# Comparison of crystals of space group P6/mmm by calculated Fermi velocity and density of states near the Fermi level

For 8 crystals of space group P6/mmm, the Fermi velocity and density of states near the Fermi level were calculated with WC using FLEUR MaX-R8.1, and the results are given in the table. The crystal structures had previously been relaxed with PBEsol. It should be kept in mind that the mean atomic mass follows from the formula and is not a calculated result.

```
crystal  mean Fermi velocity (×10⁵ m/s)  DOS within 0.2 eV of the Fermi level (states/eV per atom)  mean atomic mass (u)
MgB2                               8.45                                                      0.232                    15
Li2Pt                              8.04                                                      0.234                    70
Li2Pd                              8.41                                                      0.237                    40
Hg2Pb                             10.89                                                      0.344                   203
VB2                                5.01                                                      0.393                    24
NbAl2                              4.25                                                      0.581                    49
FeB2                               3.40                                                      0.645                    26
LaHg2                              5.52                                                      0.690                   180
```

The highest Fermi velocity in the table is found for Hg2Pb (10.89 ×10⁵ m/s), and the lowest Fermi velocity for FeB2 (3.40 ×10⁵ m/s). Across the table, a higher density of states near the Fermi level mostly coincides with a lower Fermi velocity. An exception to this tendency is provided by Hg2Pb and Li2Pt: Hg2Pb has the higher density of states near the Fermi level of the two (0.344 states/eV per atom against 0.234 states/eV per atom), yet its Fermi velocity (10.89 ×10⁵ m/s) is higher than that of Li2Pt (8.04 ×10⁵ m/s).